## Crystals that contain selenium: band gap and density

This entry holds the band gap and density of 13 crystals that contain selenium, as calculated with PBE in VASP. The mean atomic masses were worked out from the formulas alone.

\begin{tabular}{lrrrr}
\hline
crystal & structure & band gap (eV) & mean atomic mass (u) & density (g/cm³) \\
\hline
Rb2K2SeS4 & Cmm2 & 1.41 & 50.70 & 2.514 \\
Na4SeSO8 & F222 & 3.52 & 23.64 & 2.818 \\
Sc2Se2S & P-6m2 & 0.16 & 55.98 & 3.655 \\
GeSe4C & Cc & 1.20 & 66.75 & 4.047 \\
Al2Se3 & C2/m & 0.74 & 58.18 & 4.231 \\
NiAs2Se6 & P-31m & 0.00 & 75.82 & 5.718 \\
ScAgSe2 & R-3m & 0.97 & 77.69 & 5.776 \\
Cd4SeS3 & Pm-3m & 0.00 & 78.10 & 6.020 \\
Na2Bi2Te3Se & Imm2 & 0.44 & 115.71 & 6.023 \\
Cd3Te2Se & C222 & 0.00 & 111.90 & 6.134 \\
LuTiSeO6 & P312 & 0.00 & 44.20 & 6.174 \\
Ni4Te3Se & P-6m2 & 0.00 & 87.07 & 8.106 \\
Pd6BiSb3Se4 & Cm & 0.00 & 109.19 & 8.349 \\
\hline
\end{tabular}

The density is highest for Pd6BiSb3Se4, with 8.349 g/cm³, and lowest for Rb2K2SeS4, with 2.514 g/cm³. There is a tendency for the density to go down as the band gap goes up, with some exceptions. For ScAgSe2 and Sc2Se2S the order is different: ScAgSe2 has the larger band gap (0.97 eV versus 0.16 eV), while its density (5.776 g/cm³) is higher than that of Sc2Se2S (3.655 g/cm³). The mean density is 3.752 g/cm³ for the 4 crystals that contain sulfur and 6.062 g/cm³ for the rest. These results say nothing about whether every one of these crystals can actually be made, and some are known only from calculations.